Crystals that contain aluminium: minimum optical phonon frequency, maximum zone-centre phonon frequency without LO shift and density

Here are 13 crystals that contain aluminium, and for each one we've got the minimum optical phonon frequency, maximum zone-centre phonon frequency without LO shift and density, computed with CHGNet 0.3.0 using the chgnet package.

```
crystal      structure  min. optical phonon at Γ (cm⁻¹)  max. phonon at Γ, no LO shift (cm⁻¹)  density (g/cm³)
AlBN2             P3m1                           176.07                                   964              3.3
ScAl2GaO6           R3                           167.70                                   657              4.5
CaAl2      cubic Laves                           107.54                                   304              2.4
Cr4AlCuS8        F-43m                            97.27                                   320              3.7
TiAl2BiO6           R3                            82.24                                   613              6.3
Al2SbP            P3m1                            69.64                                   361              3.5
AlInAs2          P-4m2                            44.51                                   263              4.6
ZnAl              Pmma                            39.79                                   261              4.9
AlGaSbAs          P3m1                            37.95                                   228              4.6
GaAlAs2            R3m                            31.64                                   227              4.3
AlRuBi2O6       P4/mmm                          -287.19                                   761              9.0
La2AlBiO6       P4/mmm                          -315.56                                   839              7.0
SrTiAl2O6       P4/mmm                          -422.40                                   907              4.7
```

Crystals with a higher minimum optical phonon frequency mostly have a lower density. It doesn't hold for TiAl2BiO6 compared with GaAlAs2. Its minimum optical phonon frequency is higher (82.24 cm⁻¹ against 31.64 cm⁻¹), yet its density, at 6.3 g/cm³, is higher than that of GaAlAs2, at 4.3 g/cm³. ScAl2GaO6 and Al2SbP don't follow it either: ScAl2GaO6 has the higher minimum optical phonon frequency, 167.70 cm⁻¹ to 69.64 cm⁻¹ for Al2SbP, but a density of 4.5 g/cm³, which is higher than the 3.5 g/cm³ of Al2SbP. If you split off the 3 crystals that contain bismuth, their average density is 7.4 g/cm³, compared with 4.0 g/cm³ for the others. The highest density in the table belongs to AlRuBi2O6, at 9.0 g/cm³, and the lowest to CaAl2, at 2.4 g/cm³. The convention in the table is simple: imaginary frequencies are shown as negative values. One of those is enough to say the structure isn't stable in this arrangement.